# Calculated distance to the site's neighbours, change in volume per atom and substitution energy of antimony-doped crystals

The following values of distance to the site's neighbours, change in volume per atom and substitution energy were calculated for 8 antimony-doped crystals with MACE-MPA-0+D3(BJ), using MACE 0.3.16.

| crystal | crystal structure | defect | mean distance to neighbours (Å) | change in volume (%) | substitution energy (eV) |
|---|---|---|---|---|---|
| MgZnO2 | P-4m2 | Sb-doped, cell of 32 atoms | 2.20 | 3.40 | 5.15 |
| MoSeS | P-6m2 | Sb-doped, cell of 24 atoms | 2.55 | 3.23 | 4.47 |
| WSe2 | P6_3/mmc | Sb-doped, cell of 24 atoms | 2.69 | 3.01 | 3.07 |
| WSeS | P6_3mc | Sb-doped, cell of 24 atoms | 2.75 | 0.47 | 1.60 |
| Ga4TeSe2S | P3m1 | Sb-doped, cell of 32 atoms | 2.60 | 1.39 | 1.58 |
| GeSnS4 | I4_1/a | Sb-doped, cell of 60 atoms | 2.42 | 0.58 | 1.07 |
| W3MoTe2Se6 | Pmm2 | Sb-doped, cell of 24 atoms | 2.75 | -0.85 | 0.75 |
| W2TeSe3 | P3m1 | Sb-doped, cell of 24 atoms | 2.75 | 0.05 | 0.26 |

The substitution energy ranges from 0.26 eV for Sb-doped W2TeSe3 to 5.15 eV for Sb-doped MgZnO2. In most cases, a larger change in volume per atom goes with a higher substitution energy. The tendency does not hold for Sb-doped Ga4TeSe2S and Sb-doped WSeS. Although Sb-doped Ga4TeSe2S has the larger change in volume per atom, 1.39 % compared with 0.47 %, its substitution energy of 1.58 eV is lower than the 1.60 eV of Sb-doped WSeS. Averaged over the 3 crystals that contain tellurium, the substitution energy is 0.86 eV, against 3.07 eV for the rest. Defect energies are for neutral defects, with atoms exchanged with the pure elements.